Computed bulk modulus and elastic constant C33 for crystals that contain tungsten

Using SevenNet-l3i5 in SevenNet 0.13.0, we calculated the bulk modulus and elastic constant C33 of 9 crystals that contain tungsten, and the results are collected in the table below. Mean atomic masses come straight from the formulae rather than from the calculations.

```
crystal    structure  bulk modulus (GPa)  mean atomic mass (u)  C33 (GPa)
Ta2WCN2         P3m1              341.66                  97.6        675
CoNiW2Si2       R-3m              164.31                  90.2        272
TiAl2W3C2       P3m1              180.33                  84.7        284
TiNbCo8W2       P3m1              237.73                  81.7        360
ZrWN2            P-6              265.58                  75.8        436
VWSi3Ge         P4mm              208.61                  65.3        476
CoWSi4        P4/mmm              189.09                  59.2        323
CoNi2WO6          R3              137.47                  45.6        196
CrAl10W         P312              117.09                  42.1        182
```

Where the bulk modulus is higher, the elastic constant C33 is usually higher as well. One pair that breaks the pattern is TiNbCo8W2 and VWSi3Ge. Although TiNbCo8W2 has a higher bulk modulus (237.73 GPa, compared with 208.61 GPa for VWSi3Ge), its elastic constant C33 is lower (360 GPa, compared with 476 GPa). For bulk modulus, Ta2WCN2 sits at the upper end of the table with 341.66 GPa and CrAl10W at the lower end with 117.09 GPa.